The table lists the maximum zone-centre phonon frequency without LO shift, minimum optical phonon frequency and formation energy of 14 crystals that contain phosphorus, calculated with PBEsol in VASP.

```
crystal     structure  max. phonon at Γ, no LO shift (cm⁻¹)  min. optical phonon at Γ (cm⁻¹)  formation energy (eV/atom)
B4AsP3          I-42m                                   802                              252                       −0.33
Al4AsP3         P-4m2                                   456                               92                       −0.53
Al2GaSbP2       I-4m2                                   412                               70                       −0.30
Zn2PBr          P-6m2                                   193                             −121                       −0.11
KPTeH2O3           Cm                                  2276                               69                       −1.44
AlGa2P2N         Imm2                                   528                               90                       −0.45
GaSb3P4            Cm                                   301                               66                        0.04
Cu3AsP          P-6m2                                   410                             −118                        0.21
TaNb3As2P2       Pmm2                                   381                               77                       −0.89
Al8As5P3         Amm2                                   421                               76                       −0.48
Ga4Sb2AsP        P3m1                                   346                               33                       −0.17
Ga2In3P5           C2                                   360                               80                       −0.27
LiPO3            R-3c                                  1212                              128                       −2.11
Ga5AsP4           I-4                                   382                              102                       −0.39
```

Cu3AsP has the highest formation energy in the table (0.21 eV/atom), and LiPO3 has the lowest formation energy (−2.11 eV/atom). Crystals with higher formation energies mostly have lower maximum zone-centre phonon frequencies without LO shift. Compare B4AsP3 and TaNb3As2P2. With −0.33 eV/atom, the formation energy of B4AsP3 is higher than the −0.89 eV/atom of TaNb3As2P2, yet its maximum zone-centre phonon frequency without LO shift, 802 cm⁻¹, is higher than 381 cm⁻¹. Cu3AsP and Ga4Sb2AsP also run against the trend. The formation energy of Cu3AsP is higher (0.21 eV/atom against −0.17 eV/atom), but the maximum zone-centre phonon frequency without LO shift of Cu3AsP, 410 cm⁻¹, is higher than the 346 cm⁻¹ found for Ga4Sb2AsP. Any negative value among the phonon frequencies marks an imaginary mode, which indicates that the structure is not stable in this arrangement.